The table lists the mean nearest-neighbour distance, elastic constant C13, elastic constant C11 and elastic constant C33 of 16 crystals that contain copper. All values were calculated with PET-OMAD-S in UPET.

```
crystal             mean nearest-neighbour distance (Å)  C13 (GPa)  C11 (GPa)  C33 (GPa)
In2CuSn2 (I4/mmm)                                 2.993         46      74.37       54.5
ZrTaCu2 (P-6m2)                                   2.767         99     144.39      240.4
In3Cu2 (P-3m1)                                    2.705         58      84.84       98.2
CuAuSnBi (P3m1)                                   2.689         61     103.81      132.5
Ta2Al5Cu (P4/mmm)                                 2.688         64     202.26      227.6
Cu2AgPt (R-3m)                                    2.651        108     268.78      251.0
LiCuSb (P6_3mc)                                   2.615         46     114.54       86.4
LaCu5 (P6/mmm)                                    2.576         76     138.04      157.7
Al4CuRh (I422)                                    2.539         78     136.78      179.0
YCu5 (P6/mmm)                                     2.534         81     169.52      194.1
Al4CuRu (I422)                                    2.532         50     133.35      169.7
NaCu4Se3 (P4/mmm)                                 2.519         40      67.31       64.4
GaCu2BTe4 (I-4)                                   2.403         51      91.18       87.7
CuSnP2 (I-42d)                                    2.316         73      84.01       97.1
BaCu2O2 (I4_1/amd)                                1.980         57     107.20      168.5
ZnCuH2 (P4/mmm)                                   1.901         53     128.02      204.1
```

The highest elastic constant C11 in the table is that of Cu2AgPt, 268.78 GPa. The lowest is that of NaCu4Se3, 67.31 GPa. The elastic constant C33 tends to be higher in crystals whose elastic constant C11 is higher. For LiCuSb and In3Cu2 the order is not as expected. LiCuSb has a higher elastic constant C11 (114.54 GPa against 84.84 GPa) and a lower elastic constant C33 (86.4 GPa against 98.2 GPa). The mean elastic constant C11 is 87.40 GPa over the 3 crystals that contain tin and 137.40 GPa over the remaining ones.